For 10 crystals that contain phosphorus, the band gap, density and mean nearest-neighbour distance were calculated with r2SCAN using VASP. The results are collected in the following table. The mean atomic mass in the table is not a calculated result but follows directly from the chemical formula.

\begin{tabular}{lrrrr}
\hline
crystal & band gap (eV) & density (g/cm³) & mean nearest-neighbour distance (Å) & mean atomic mass (u) \\
\hline
WP (rock salt) & 0.0 & 11.812 & 2.47 & 107 \\
In2AsP (Pmm2) & 0.4 & 5.143 & 2.58 & 84 \\
GaBSbP (R3m) & 0.9 & 5.029 & 2.14 & 58 \\
ZrVP (Pnma) & 0.0 & 6.269 & 2.52 & 58 \\
NbP2 (P6/mmm) & 0.0 & 5.812 & 2.53 & 52 \\
Ba2VPN4 (P4mm) & 0.0 & 5.662 & 2.06 & 52 \\
TiMoP2 (Imm2) & 0.0 & 5.792 & 2.46 & 51 \\
AlGaAsP (P3m1) & 1.5 & 3.901 & 2.39 & 51 \\
AgPO3 (R-3) & 1.6 & 5.894 & 1.83 & 37 \\
Na3MnPCO7 (P2\_1/m) & 2.9 & 3.031 & 1.68 & 21 \\
\hline
\end{tabular}

Of all crystals listed, In2AsP shows the largest mean nearest-neighbour distance (2.58 Å). At the other end of the range stands Na3MnPCO7, with 1.68 Å. The data suggest that mean nearest-neighbour distance and mean atomic mass are linked, in the sense that a higher mean atomic mass is mostly found together with a larger mean nearest-neighbour distance.

The trend does not hold for all pairs. The mean nearest-neighbour distance of NbP2 is larger than that of WP (2.53 Å against 2.47 Å), but its mean atomic mass is lower (52 u against 107 u). The crystals WP and TiMoP2 have nearly the same mean nearest-neighbour distance (2.47 Å and 2.46 Å) but clearly different values of mean atomic mass (107 u and 51 u). It should be kept in mind that not every crystal considered here is known to be synthesisable. Some exist only as calculated structures.